The elastic constant C11, elastic constant C44, elastic constant C13 and volume per atom of 6 crystals of space group I-42d are listed in the table below. All values were calculated with r2SCAN+D3(BJ) in VASP.

| crystal | C11 (GPa) | C44 (GPa) | C13 (GPa) | volume per atom (Å³) |
|---|---|---|---|---|
| CdSnAs2 | 81 | 35.29 | 47.8 | 27.926 |
| MgSnAs2 | 78 | 35.76 | 46.4 | 27.167 |
| MgGeAs2 | 96 | 42.87 | 51.7 | 24.257 |
| MgSiAs2 | 110 | 48.38 | 57.2 | 22.995 |
| Si2SnC | 210 | 104.05 | 87.2 | 16.764 |
| Si2GeC | 251 | 136.25 | 91.2 | 14.778 |

The order of the crystals by volume per atom is the exact inverse of their order by elastic constant C44. For the remaining crystals the mean volume per atom is 26.450 Å³, whereas for the 3 crystals that contain silicon it is 18.179 Å³.